## Comparing electron affinity, band gap and ionisation energy across films that contain rubidium

We use GPAW with HSE06@PBE to calculate the electron affinity, band gap and ionisation energy of 15 films that contain rubidium. The table shows the results. Before these calculations, we relax the crystal structures with PBEsol.

```
crystal	crystal structure	film	electron affinity (eV)	band gap (eV)	ionisation energy (eV)
Cs2RbKS6(010)	Cm	7.6 Å	2.283	2.75	5.03
Rb2CaH4(001)	I4/mmm	21.9 Å	0.633	4.16	4.79
Rb2Se(111)	antifluorite	13.8 Å	1.124	2.59	3.71
Rb2Tl3I5(110)	–	15 Å, Rb at the surface	2.744	2.40	5.14
RbK2Cl3(110)	I4/mmm	9.5 Å	1.005	6.15	7.15
RbHfAgTe3(010)	P2_1/m	8.3 Å	3.101	1.92	5.02
CsRbSe(100)	P4/nmm	5.7 Å	1.291	2.32	3.62
RbInS2(110)	I-42d	10.4 Å	2.773	3.12	5.89
RbAuTe(001)	Pmma	21.6 Å	2.472	1.35	3.83
RbBSe3(010)	P2_1/c	6.1 Å	1.579	2.81	4.39
Rb3Sr3Se2C3O7F3(11-20)	–	8 Å, Se at the surface	2.006	3.64	5.64
RbF(001)	rock salt	16.8 Å	0.648	6.81	7.45
RbCl(110)	CsCl type	11.0 Å	0.951	5.54	6.49
Cs2RbI3(110)	I4/mmm	7.5 Å	1.298	4.86	6.15
CsRbO2(100)	Imm2	8.4 Å	0.812	2.40	3.21
```

Most crystals follow one pattern here: the higher the ionisation energy, the larger the band gap. Compared with Rb2Se(111), RbHfAgTe3(010) goes against the trend. It has a higher ionisation energy, 5.02 eV instead of 3.71 eV, and still its band gap of 1.92 eV is smaller than the 2.59 eV of Rb2Se(111). Likewise, Rb2Tl3I5(110) does not follow the tendency when we compare it with RbBSe3(010). Its ionisation energy is higher, 5.14 eV against 4.39 eV, but its band gap is smaller, 2.40 eV against 2.81 eV. The band gap ranges from 1.35 eV for RbAuTe(001) up to 6.81 eV for RbF(001).